Calculated values of density, mean nearest-neighbour distance and band gap for crystals that contain tellurium

The density, mean nearest-neighbour distance and band gap of 11 crystals that contain tellurium are listed in the table below. All values were calculated with r2SCAN+D3(BJ) in VASP 6.6.1. The synthesizability of these crystals is not addressed by calculations of this kind, and some are known only on paper.

| crystal | structure | density (g/cm³) | mean nearest-neighbour distance (Å) | band gap (eV) |
|---|---|---|---|---|
| Al7GaTe3Se3S2 | Pm | 3.72 | 2.462 | 1.3 |
| Ti2VTe2S4 | C2/m | 4.54 | 2.434 | 0.0 |
| Ga2In4TeSe5 | Cm | 5.38 | 2.583 | 0.7 |
| GaInTeSe | P-3m1 | 5.44 | 2.623 | 0.4 |
| GaSbTeSe2 | C2/m | 6.06 | 2.693 | 0.0 |
| Mo4TeSe4S3 | P3m1 | 6.39 | 2.494 | 0.4 |
| SnTe2 | CdI2 type | 6.75 | 3.020 | 0.0 |
| InBiTe3 | Cm | 7.07 | 2.990 | 0.3 |
| GeSnBi4Te8 | Cm | 7.26 | 3.022 | 0.3 |
| Au2HgSiTe4 | I-42m | 7.74 | 2.629 | 0.0 |
| PdTe2 | CdI2 type | 8.23 | 2.710 | 0.0 |

Values of the density range from 3.72 g/cm³ for Al7GaTe3Se3S2 to 8.23 g/cm³ for PdTe2. Crystals with a higher density tend to have a larger mean nearest-neighbour distance as well. One deviation is seen for Au2HgSiTe4 compared with SnTe2: the density is higher for Au2HgSiTe4 (7.74 g/cm³) than for SnTe2 (6.75 g/cm³), whereas the mean nearest-neighbour distance of Au2HgSiTe4 (2.629 Å) is smaller than that of SnTe2 (3.020 Å). A mean density of 4.88 g/cm³ is obtained for the 3 crystals that contain sulfur, and one of 6.74 g/cm³ for the rest.